# Crystals of three elements with their computed entropy at 298 K, elastic constant C12 and Poisson's ratio

This entry collects 6 crystals of three elements. For each one, the entropy at 298 K, elastic constant C12 and Poisson's ratio were calculated with r2SCAN, and the runs were done in VASP.

```
crystal     structure  entropy at 298 K (J/(K·mol of atoms))  C12 (GPa)  Poisson's ratio
PtRhSi   half-Heusler                                     28      130.3           0.3375
AlGaCo2       Heusler                                     24      156.3           0.2720
IrSbSe          P2_13                                     32       68.0           0.2393
PtIrSi   half-Heusler                                     29      144.2           0.3302
AlIn4P5         I-4m2                                     30       30.7           0.2792
IrSbS           P2_13                                     28       70.0           0.2368
```

The elastic constant C12 spans a range from 30.7 GPa for AlIn4P5 up to 156.3 GPa for AlGaCo2, which mark the lowest and highest values in the set. Looking down the table, you will see that a lower entropy at 298 K mostly comes with a higher elastic constant C12, although not in every case. Compare PtIrSi with IrSbS. The elastic constant C12 is 144.2 GPa for PtIrSi and 70.0 GPa for IrSbS, so PtIrSi has the higher elastic constant C12. Even so, its entropy at 298 K is higher: 29 J/(K·mol of atoms) against 28 J/(K·mol of atoms).